## Mean nearest-neighbour distance and density of crystals that contain calcium

Calculated mean nearest-neighbour distance and density for 12 crystals that contain calcium (r2SCAN, VASP). Mean atomic masses were taken from the formulae and are not outputs of the runs.

```
crystal      structure  mean nearest-neighbour distance (Å)  mean atomic mass (u)  density (g/cm³)
CaH2              Pnma                               2.2897                 14.03            1.968
CaCl2             Pbcn                               2.7347                 36.99            2.210
CaHF            P4_222                               2.3528                 20.03            2.482
CaAlSbS            R3m                               2.5135                 55.22            2.996
CaAs             P-62m                               2.7735                 57.50            3.604
CaPbPBr           Pmm2                               2.7376                 89.54            3.834
Ba2Ca2BiAsS       I4mm                               2.9932                 95.83            4.618
Ca2ZnTe3        P6_322                               3.0971                 88.06            4.857
Ca3PbSe4          Pmmm                               2.9819                 80.41            4.904
BaCaZrTiO6       F-43m                               2.1544                 41.25            5.177
BaSrCaMoO6       F-43m                               2.1567                 45.70            5.239
BaCaCu4O4        I-4m2                               1.9578                 49.56            5.494
```

Ca2ZnTe3 has the largest mean nearest-neighbour distance, at 3.0971 Å. BaCaCu4O4 has the smallest, at 1.9578 Å. There is a general tendency here for a larger mean nearest-neighbour distance to go with a higher mean atomic mass.

The trend fails for CaHF and BaCaCu4O4. Although the mean nearest-neighbour distance of CaHF is larger (2.3528 Å, against 1.9578 Å), its mean atomic mass is lower, at 20.03 u against 49.56 u. Matching mean nearest-neighbour distance does not mean matching mean atomic mass here. CaCl2 (2.7347 Å) has a mean atomic mass of 36.99 u, CaPbPBr (2.7376 Å) one of 89.54 u.